Crystals that contain tungsten: minimum direct gaps

In this exercise we work with 17 crystals that contain tungsten, whose minimum direct gaps were computed at the HSE06 level in VASP. All geometries come from an earlier relaxation with PBEsol. Only the mean atomic mass was obtained without calculation, simply from the formula.

| crystal | structure | minimum direct gap (eV) | mean atomic mass (u) |
|---|---|---|---|
| BaCdWMoO8 | I-4 | 4.20 | 54.79 |
| BaSrW2O8 | I-4 | 5.93 | 60.05 |
| WO3 | Pbcm | 2.31 | 57.96 |
| WTeO6 | P4/mbm | 1.91 | 50.93 |
| HfWO5 | Pmm2 | 0.94 | 63.19 |
| In6WO12 | R-3 | 3.75 | 56.04 |
| InAgW2O8 | P2 | 2.55 | 59.86 |
| WMo2Si6 | C222 | 1.10 | 60.47 |
| Ba2CdWO6 | Fm-3m | 4.72 | 66.69 |
| Li2WPbO6 | P4/m | 1.52 | 50.09 |
| W2MoO9 | Cmmm | 1.90 | 50.64 |
| ZnCdW2O8 | P2 | 4.42 | 56.12 |
| WMoO6 | Fm-3m | 1.08 | 46.97 |
| WSiGe | P3_212 | 0.96 | 94.85 |
| WMoO6 | Amm2 | 2.59 | 46.97 |
| Li2HfWO6 | P4/m | 3.69 | 47.22 |
| WSb2O6 | Aea2 | 1.92 | 58.15 |

The minimum direct gap ranges from 0.94 eV for HfWO5 up to 5.93 eV for BaSrW2O8. For this set, knowing minimum direct gap tells us little about mean atomic mass. If only the 3 crystals that contain barium are taken, the mean minimum direct gap is 4.95 eV. Without them it is 2.19 eV.